# Table of longitudinal speed of sound and shear modulus for crystals that contain manganese

For 19 crystals that contain manganese, we report the longitudinal speed of sound and shear modulus as obtained from calculations with CHGNet 0.3.0, run in the chgnet package. Unlike the other columns, the mean atomic mass is not calculated in these runs. It is derived from the formula alone.

```
crystal                structure  longitudinal speed of sound (km/s)  shear modulus (GPa)  mean atomic mass (u)
MnIn2F4                   I4/mmm                               3.160                    9                 51.51
MnPt3                 Cu3Au type                               3.224                   22                160.04
MnCuSb              half-Heusler                               3.915                   11                 80.08
MnNiSb              half-Heusler                               4.026                   25                 78.46
Mn2SeSO8                    Amm2                               4.268                   19                 29.07
CsMnF3          cubic perovskite                               4.383                   22                 48.97
Mn2InBiO6                     R3                               4.449                   31                 52.97
Li4Mn3FeAs4O16                Pm                               4.634                   21                 28.72
Li4MnFe3As4O16                Pm                               4.751                   22                 28.78
Mn4ZnO8                     C2/m                               4.764                   24                 31.78
MnF2                      rutile                               4.957                   24                 30.98
MnCO3                       R-3c                               5.128                   19                 22.99
MnNF                      Pmn2_1                               5.366                   35                 29.31
MnGaCo2                  Heusler                               5.372                   45                 60.63
VMn                    CsCl type                               5.660                   33                 52.94
Ti2MnSnO6                     R3                               5.708                   40                 36.54
MnIn2FeO6                  P-6m2                               5.875                   49                 43.64
Sr2ZrMnO6                 P4/mmm                               6.508                   65                 41.74
Sr2TiMnO6                 P4/mmm                               6.690                   73                 37.40
```

Of all entries, Sr2TiMnO6 has the highest longitudinal speed of sound, at 6.690 km/s, while MnIn2F4 has the lowest longitudinal speed of sound, at 3.160 km/s. Looking at the longitudinal speed of sound and the shear modulus side by side, the two tend to increase together: a higher longitudinal speed of sound mostly comes with a higher shear modulus. An example that runs the other way is MnCO3, whose longitudinal speed of sound of 5.128 km/s is higher than the 4.026 km/s of MnNiSb, while its shear modulus, 19 GPa, is lower than the 25 GPa found for MnNiSb.